# A table of minimum direct gaps for crystals that contain lead

For 12 crystals that contain lead, the table gives the minimum direct gaps. These are calculated values, obtained with HSEsol in VASP. Keep in mind where the structures come from. They were relaxed earlier with PBEsol. The mean atomic mass is listed for reference. It was not computed. It is fixed by the formula.

| crystal | minimum direct gap (eV) | mean atomic mass (u) |
|---|---|---|
| PbF2 (P2_12_12_1) | 5.546 | 82 |
| HfTiPb2O6 (I4mm) | 3.692 | 74 |
| ScPb2BiO6 (Fm-3m) | 3.503 | 76 |
| SrTi2PbO6 (Fm-3m) | 3.347 | 49 |
| Sr2ZrPbO6 (Amm2) | 2.667 | 57 |
| Pb2O3 (P2_1/c) | 2.098 | 92 |
| HgPbTe2 (P3m1) | 1.056 | 166 |
| Pb2TeS (C2/m) | 0.911 | 144 |
| Pb3Te2Se (P-3m1) | 0.897 | 159 |
| Pb2TeS (R-3m) | 0.831 | 144 |
| Pb3SeS2 (Immm) | 0.620 | 127 |
| SnPb3Te4 (R3m) | 0.223 | 156 |

A rough rule holds in this set. A larger minimum direct gap tends to come with a lower mean atomic mass. Treat it as a tendency only. Not every pair follows the trend. For HgPbTe2 the minimum direct gap is 1.056 eV and the mean atomic mass is 166 u. For Pb3SeS2 they are 0.620 eV and 127 u. So HgPbTe2 has the larger minimum direct gap, but its mean atomic mass is higher. Look also at PbF2 and SrTi2PbO6. Here PbF2 has the larger minimum direct gap of the two, with 5.546 eV against 3.347 eV. Still, its mean atomic mass of 82 u is higher than the 49 u found for SrTi2PbO6. In this table, 5 crystals contain tellurium. Their mean minimum direct gap is 0.784 eV. The remaining crystals average 3.068 eV.